## Calculated band gap, mean nearest-neighbour distance, effective electron mass and density of crystals of space group P-6m2 that contain oxygen

The table below covers 13 crystals of space group P-6m2 that contain oxygen. For each one it gives the band gap, mean nearest-neighbour distance, effective electron mass and density as I computed them with PBE in VASP. With PBE, calculated band gaps usually come out below the measured values.

| crystal | band gap (eV) | mean nearest-neighbour distance (Å) | electron mass (mₑ) | density (g/cm³) |
|---|---|---|---|---|
| ZrSiO4 | 4.849 | 1.712 | 0.674 | 2.1 |
| KCaCO3F | 4.350 | 1.788 | 0.611 | 2.5 |
| KSrCO3F | 4.083 | 1.850 | 0.612 | 2.9 |
| KMgCO3F | 3.552 | 1.691 | 0.531 | 2.6 |
| SnSiO4 | 2.587 | 1.696 | 0.530 | 2.6 |
| Y2GaInO6 | 2.170 | 2.084 | 0.368 | 5.6 |
| MgSc2SiO6 | 2.115 | 1.890 | 0.617 | 3.6 |
| Lu2GaInO6 | 2.115 | 2.070 | 0.333 | 8.0 |
| ScGaIn2O6 | 1.681 | 2.059 | 0.232 | 5.8 |
| LiInO2 | 0.454 | 2.112 | 0.159 | 5.0 |
| Na2SeO | 0.348 | 2.392 | 0.502 | 3.0 |
| GaInAg2O4 | 0.309 | 2.103 | 0.276 | 6.9 |
| MgIn2SiO6 | 0.307 | 1.925 | 0.182 | 5.3 |

I get the largest effective electron mass for ZrSiO4, 0.674 mₑ, and the smallest effective electron mass for LiInO2, 0.159 mₑ. The band gap and the effective electron mass follow each other fairly well: a larger band gap mostly means a larger effective electron mass, with some exceptions.

It doesn't hold for every pair. For KMgCO3F I get a band gap of 3.552 eV and an effective electron mass of 0.531 mₑ, for MgSc2SiO6 a band gap of 2.115 eV and an effective electron mass of 0.617 mₑ, so KMgCO3F has the larger band gap but its effective electron mass is smaller. The mean effective electron mass is 0.258 mₑ among the 6 crystals that contain indium, against 0.582 mₑ among those that don't. In the series KMgCO3F 0.531 mₑ, KCaCO3F 0.611 mₑ, KSrCO3F 0.612 mₑ, where only one element changes down a group, the effective electron mass increases each time.